Entropy at 298 K, bulk modulus and Debye temperature for a set of crystals of space group P-43m

This table lists the entropy at 298 K, bulk modulus and Debye temperature of 10 crystals of space group P-43m, which I calculated with PET-OMAD-S in UPET 0.3.1.

```
crystal	entropy at 298 K (J/(K·mol of atoms))	bulk modulus (GPa)	elastic Debye temperature (K)
In4SbAs3	41	51.61	225
In4AsN3	28	100.72	290
Ga4SbAs3	35	60.06	295
TaNb3Ru4Sb4	32	172.46	311
Hf3TiNi4Sn4	33	121.51	334
Al4SbAs3	29	62.10	340
Al4AsP3	23	78.48	464
Al3BP4	19	96.57	574
InB3N4	10	269.55	901
ScB3N4	9	266.17	1019
```

I find the highest bulk modulus for InB3N4 (269.55 GPa) and the lowest bulk modulus for In4SbAs3 (51.61 GPa). As a rule, the bulk modulus is lower where the entropy at 298 K is higher, though not in every case. Compare TaNb3Ru4Sb4 with Al4AsP3. With 32 J/(K·mol of atoms) against 23 J/(K·mol of atoms), TaNb3Ru4Sb4 has a higher entropy at 298 K, yet its bulk modulus of 172.46 GPa is higher than the 78.48 GPa of Al4AsP3. Of the crystals in the table, 3 contain nitrogen. Their mean bulk modulus is 212.15 GPa, while the others average 91.83 GPa.